The minimum direct gap, electron affinity and ionisation energy of 10 films that contain germanium are given below. These values come from calculations with revTPSS in VASP. Before these calculations, all structures had been relaxed with PBEsol.

| crystal | crystal structure | film | minimum direct gap (eV) | electron affinity (eV) | ionisation energy (eV) |
|---|---|---|---|---|---|
| Ge5Te2Se2S(010) | Cm | 4.0 Å | 1.136 | 3.984 | 4.94 |
| SiGe(110) | zinc blende | 7.8 Å, H-capped | 1.211 | 3.441 | 4.65 |
| GePbSeS(100) | Pmn2_1 | 10.2 Å | 0.789 | 3.867 | 4.40 |
| GeSnO4(100) | Cmmm | 12.9 Å | 1.005 | 7.060 | 8.02 |
| SiGeO4(110) | C222_1 | 10.0 Å | 4.069 | 4.125 | 8.11 |
| Ge2TeS(11-20) | R3m | 6.0 Å | 0.666 | 4.211 | 4.73 |
| Sc2GeTe2Se2(100) | Imm2 | 8.4 Å | 0.616 | 4.044 | 4.46 |
| GeO2(0001) | P3_121 | 7.6 Å | 3.088 | 5.232 | 8.27 |
| GeSn2Te2Se(11-20) | P3m1 | 8.5 Å | 0.727 | 4.000 | 4.61 |
| Si2GeN4(010) | P2_1/m | 4.5 Å | 0.940 | 5.073 | 5.93 |

The ionisation energy and the minimum direct gap go roughly hand in hand here. A higher ionisation energy generally comes with a larger minimum direct gap. Si2GeN4(010) and SiGe(110) run against this tendency. Although Si2GeN4(010) has the higher ionisation energy (5.93 eV, compared with 4.65 eV for SiGe(110)), its minimum direct gap of 0.940 eV is smaller than the 1.211 eV of SiGe(110).